**Point defects in crystals that contain arsenic: change in volume per atom, substitution energy and distance to the site's neighbours**

We calculated the change in volume per atom, substitution energy and distance to the site's neighbours of 7 point defects in crystals that contain arsenic. The method was HSE06, and the program was VASP 6.6.1.

| crystal | crystal structure | defect | change in volume (%) | substitution energy (eV) | mean distance to neighbours (Å) |
|---|---|---|---|---|---|
| AlInAs2 | P3m1 | Mg-doped, cell of 36 atoms | 0.66 | 0.7 | 2.60 |
| Mg2Si2AsP3 | C2 | Sb-doped, cell of 64 atoms | 0.77 | 0.9 | 2.63 |
| CdGeAs2 | I-42d | Al-doped, cell of 40 atoms | −0.06 | −0.3 | 2.45 |
| Ba2MgAs2 | Cmc2_1 | Cs-doped, cell of 30 atoms | 0.95 | 3.1 | 3.51 |
| Zn2Si2As3P | C2 | Ge-doped, cell of 32 atoms | 1.11 | 1.9 | 2.42 |
| AlAs | zinc blende | Bi-doped, cell of 54 atoms | 1.26 | 1.7 | 2.64 |
| AlCdAsSe | R3m | Ga-doped, cell of 28 atoms | 0.11 | 0.5 | 2.49 |

Of all crystals listed, Cs-doped Ba2MgAs2 has the highest substitution energy (3.1 eV). Al-doped CdGeAs2 has the lowest substitution energy (−0.3 eV). Crystals with a larger change in volume per atom tend to have a higher substitution energy. The trend is not strict. Compare Bi-doped AlAs with Cs-doped Ba2MgAs2. The change in volume per atom is 1.26 % for Bi-doped AlAs and 0.95 % for Cs-doped Ba2MgAs2. The substitution energy, however, is 1.7 eV for Bi-doped AlAs and 3.1 eV for Cs-doped Ba2MgAs2, so that of Bi-doped AlAs is lower.